# Distance to the site's neighbours and change in volume per atom of point defects in crystals that contain tellurium

For 9 point defects in crystals that contain tellurium, distance to the site's neighbours and change in volume per atom were calculated with PBEsol using VASP. The results are given below.

\begin{tabular}{lrrrr}
\hline
crystal & crystal structure & defect & mean distance to neighbours (Å) & change in volume (\%) \\
\hline
CdPbTe2 & R-3m & Bi-doped, cell of 28 atoms & 3.1042 & -0.1 \\
Te4Se5 & P1 & 25\% I & 3.0978 & 4.3 \\
Sb4Te3S3 & P1 & Pb-doped, cell of 30 atoms & 3.0550 & 1.2 \\
Cd3HgTe4 & R3m & Cl-doped, cell of 32 atoms & 2.8803 & 0.4 \\
Zn2TeSe & R3m & I-doped, cell of 28 atoms & 2.8397 & 3.4 \\
Cd3Hg2Te3Se2 & R3m & In-doped, cell of 30 atoms & 2.8059 & 0.8 \\
HgCdTe2 & P-4m2 & Sb-doped, cell of 32 atoms & 2.7311 & -0.4 \\
Cd3HgTe3S & P3m1 & 8.33\% P & 2.4859 & -2.3 \\
Mg2Zn2Te3Se & Pm & P-doped, +2\% biaxial strain in the (001) plane, cell of 32 atoms & 2.4301 & -1.4 \\
\hline
\end{tabular}

The largest value of distance to the site's neighbours is found for Bi-doped CdPbTe2, the smallest for P-doped Mg2Zn2Te3Se. The two values are 3.1042 Å and 2.4301 Å. In general, where the change in volume per atom is larger, the distance to the site's neighbours is larger too. The tendency does not hold for I-doped Zn2TeSe compared with Bi-doped CdPbTe2. Although the change in volume per atom of I-doped Zn2TeSe is larger (3.4 % against −0.1 %), its distance to the site's neighbours, 2.8397 Å, is smaller than the 3.1042 Å of Bi-doped CdPbTe2.